Computed maximum zone-centre phonon frequency without LO shift and density of crystals that contain lead

This table gives the maximum zone-centre phonon frequency without LO shift and density of 7 crystals that contain lead. The values come from MACE-MPA-0 calculations run in MACE 0.3.16.

```
crystal,"max. phonon at Γ, no LO shift (cm⁻¹)",density (g/cm³)
LaPb3 (Cu3Au type),102.5,10.36
Ni2AuPb (Heusler),135.8,13.75
ZnPb6Te7 (R-3m),138.7,7.77
MgAg2Pb (P6_3/mmc),201.3,7.98
ZnPb6S7 (R-3m),272.4,7.12
TiNbPb2O6 (Pmm2),566.2,7.90
NbPb2SbO6 (Amm2),773.5,6.07
```

As a rule, a higher density comes with a lower maximum zone-centre phonon frequency without LO shift. The trend is clear but not strict. Ni2AuPb and LaPb3 go against this tendency. Ni2AuPb has the higher density of the two (13.75 g/cm³ against 10.36 g/cm³). Yet its maximum zone-centre phonon frequency without LO shift is higher (135.8 cm⁻¹ against 102.5 cm⁻¹). The density is almost equal for MgAg2Pb (7.98 g/cm³) and TiNbPb2O6 (7.90 g/cm³). The maximum zone-centre phonon frequency without LO shift is 201.3 cm⁻¹ for MgAg2Pb and 566.2 cm⁻¹ for TiNbPb2O6.